### Longitudinal speed of sound, formation energy and transverse speed of sound computed for a set of crystals of three elements

This table collects calculated longitudinal speed of sound, formation energy and transverse speed of sound for 11 crystals of three elements, obtained with MACE-MPA-0 in MACE.

```
crystal            longitudinal speed of sound (km/s)  formation energy (eV/atom)  transverse speed of sound (km/s)
In3SbAs2 (Cm)                                     3.6                      -0.186                              1.84
TiAl2Co (R3m)                                     5.4                      -0.154                              2.00
NiCu4Ag (Cm)                                      4.6                       0.088                              2.23
ZrCrRu2 (P4/mmm)                                  5.6                      -0.121                              2.64
Zr2InN3 (Immm)                                    6.3                      -0.947                              3.19
HfW3Si5 (Cm)                                      5.9                      -0.264                              3.29
Al2CuRh3 (P4/mmm)                                 6.0                      -0.746                              3.31
TiNbO4 (Pca2_1)                                   7.0                      -2.898                              3.33
TaNbP2 (Pmm2)                                     6.1                      -0.924                              3.52
Ta3Nb5N8 (P-6m2)                                  7.7                      -1.091                              4.05
TiSiO4 (Pmn2_1)                                  10.2                      -2.932                              5.89
```

The longitudinal speed of sound tends to fall as the formation energy rises across the table. ZrCrRu2 has a higher formation energy than In3SbAs2, -0.121 eV/atom against -0.186 eV/atom. Its longitudinal speed of sound is nevertheless higher, 5.6 km/s against 3.6 km/s.